**The density of states near the Fermi level, change in volume per atom, substitution energy and distance to the site's neighbours of point defects in crystals that contain copper**

Calculations with PBE, carried out in the unnamed plane-wave code, give the density of states near the Fermi level, change in volume per atom, substitution energy and distance to the site's neighbours of the 7 point defects in crystals that contain copper listed below.

| crystal | crystal structure | defect | DOS within 0.4 eV of the Fermi level (states/eV per atom) | change in volume (%) | substitution energy (eV) | mean distance to neighbours (Å) |
|---|---|---|---|---|---|---|
| SrCa2Cu3O6 | Cmmm | F-doped, cell of 24 atoms | 0.19 | 1.278 | -1.4 | 2.1107 |
| LaCu2Si2 | I4/mmm | Zn-doped, cell of 25 atoms | 0.25 | 0.691 | 0.2 | 2.5020 |
| Al3NiCu2 | P2/m | Li-doped, cell of 24 atoms | 0.23 | 1.416 | 1.2 | 2.6153 |
| Cu3Pt | Cu3Au type | Ir-doped, cell of 32 atoms | 0.49 | -0.268 | 1.2 | 2.6204 |
| Al3NiCu | P3m1 | Pd-doped, cell of 45 atoms | 0.21 | 1.050 | -0.2 | 2.6316 |
| Cu2Sb | P4/nmm | Ni-doped, −1.5% biaxial strain in the (001) plane, cell of 24 atoms | 0.33 | -0.656 | -0.4 | 2.6946 |
| Cu3HgC | R-3m | Au-doped, cell of 35 atoms | 0.31 | -0.827 | -0.5 | 2.7914 |

The change in volume per atom spans from -0.827 % for Au-doped Cu3HgC up to 1.416 % for Li-doped Al3NiCu2. In most cases, a crystal with a larger change in volume per atom has a smaller distance to the site's neighbours. Against this trend, Li-doped Al3NiCu2 has a larger change in volume per atom than F-doped SrCa2Cu3O6 (1.416 % and 1.278 %), but a distance to the site's neighbours that is larger, 2.6153 Å as opposed to 2.1107 Å.